Here are 13 crystals that contain arsenic with their effective hole mass, Poisson's ratio and estimated Vickers hardness, calculated with PBEsol using the unnamed code.

```
crystal	structure	hole mass (mₑ)	Poisson's ratio	estimated Vickers hardness (GPa)
Al4As3P	Pm	0.312	0.277	5.99
Al4AsP3	P-43m	0.312	0.275	6.66
Al6As5P	P3m1	0.311	0.276	5.91
Al5Sb2As3	Imm2	0.309	0.269	5.22
Al7As6P	R3	0.251	0.270	6.10
Al3SbAsP	Imm2	0.242	0.275	5.53
AlGa5As3P3	Pm	0.166	0.248	7.08
Al3In3Sb2As3P	P31m	0.128	0.290	4.39
Ga6SbAs2P3	Pm	0.124	0.243	6.76
Al2InSb2As	Cm	0.122	0.279	4.27
Ga5As4P	Imm2	0.109	0.241	6.81
Ga5SbAs2P2	Imm2	0.101	0.246	6.49
AlInAs2	R3m	0.100	0.282	4.85
```

The highest Poisson's ratio belongs to Al3In3Sb2As3P (0.290), while Ga5As4P has the lowest (0.241). Crystals with a higher estimated Vickers hardness mostly have a lower Poisson's ratio, though not in every case. Against this, Al4As3P has a higher estimated Vickers hardness than Al5Sb2As3 (5.99 GPa against 5.22 GPa), while its Poisson's ratio is higher: 0.277 against 0.269. AlGa5As3P3 and Ga6SbAs2P3 are another exception: AlGa5As3P3 has the higher estimated Vickers hardness (7.08 GPa against 6.76 GPa), yet its Poisson's ratio is higher than that of Ga6SbAs2P3 (0.248 against 0.243). Taking the 4 crystals that contain gallium, the mean Poisson's ratio is 0.244, against 0.277 for the rest.